### Lattice parameter a, band gap and density of crystals of space group C2/m that contain sulfur

The table lists the lattice parameter a, band gap and density of 6 crystals of space group C2/m that contain sulfur, as calculated with AM05 in SIESTA 5.4.2. The mean atomic mass is derived from the formula of each crystal rather than calculated.

```
crystal,mean atomic mass (u),a (Å),band gap (eV),density (g/cm³)
TlBiSeS,131.1,15.070,0.34,7.66
Pb4Te2SeS,149.4,14.687,0.60,8.08
Sn4Te2SeS,105.1,14.278,0.00,6.12
Rb2GeS3,56.6,13.709,2.10,2.96
Mg4Te2SeS,57.9,13.274,0.46,4.24
Zn4Te2SeS,78.5,12.886,0.00,6.64
```

When the crystals are compared by lattice parameter a, those with the larger values are mostly found to have a higher mean atomic mass too. An exception is found for Rb2GeS3 and Zn4Te2SeS: the lattice parameter a of Rb2GeS3 is larger (13.709 Å against 12.886 Å), yet its mean atomic mass is lower (56.6 u against 78.5 u).